Calculated values of distance to the site's neighbours, substitution energy and change in volume per atom: arsenic-doped crystals

Calculated distance to the site's neighbours, substitution energy and change in volume per atom are given below for 15 arsenic-doped crystals. All values were obtained with MACE-MPA-0 using MACE.

```
crystal   crystal structure                                                              defect  mean distance to neighbours (Å)  substitution energy (eV)  change in volume (%)
YSb               rock salt                                          As-doped, cell of 32 atoms                           3.0008                      -0.6                -1.103
Ti3GeC2            P6_3/mmc                                          As-doped, cell of 48 atoms                           2.9227                      -0.3                -0.145
Sn5Se3S2               C2/m                                          As-doped, cell of 30 atoms                           2.9165                       0.8                -0.306
RuSi                  P2_13                                          As-doped, cell of 32 atoms                           2.7549                       1.2                 0.613
MgCdPI                 P3m1  As-doped, −1% biaxial strain in the (0001) plane, cell of 36 atoms                           2.5673                       0.1                 0.393
Ge                 P6_3/mmc                                          As-doped, cell of 32 atoms                           2.5255                       0.1                 0.082
MgZn2S3                P3m1                                          As-doped, cell of 48 atoms                           2.4809                       2.8                 0.988
GaInP2                   Cm                                          As-doped, cell of 36 atoms                           2.4691                       0.1                 0.876
Si9Ge                   R3m                                          As-doped, cell of 40 atoms                           2.4565                       0.2                 0.123
Ti2CS              P6_3/mmc                                          As-doped, cell of 32 atoms                           2.4203                       1.7                 3.474
MgCo2S4              spinel                                          As-doped, cell of 28 atoms                           2.4065                       0.8                 1.061
CuSi2P3                P3m1                                          As-doped, cell of 24 atoms                           2.3942                       0.1                 1.068
ZnS             zinc blende                                          As-doped, cell of 32 atoms                           2.3890                       2.0                 1.155
Al4C3                  R-3m                                          As-doped, cell of 63 atoms                           2.3358                       1.8                 2.811
TiSiC2                 P3m1                                          As-doped, cell of 48 atoms                           2.2981                       1.2                 2.042
```

The substitution energy is highest for As-doped MgZn2S3, at 2.8 eV, and lowest for As-doped YSb, at -0.6 eV. Crystals with a larger change in volume per atom generally have a higher substitution energy as well, though not without exception.

Compare As-doped MgCdPI and As-doped Sn5Se3S2: the change in volume per atom is larger for As-doped MgCdPI (0.393 % as opposed to -0.306 %), yet the substitution energy of As-doped MgCdPI is lower, at 0.1 eV against 0.8 eV. The 5 crystals that contain sulfur have a mean substitution energy of 1.6 eV. For the remainder the mean is 0.4 eV.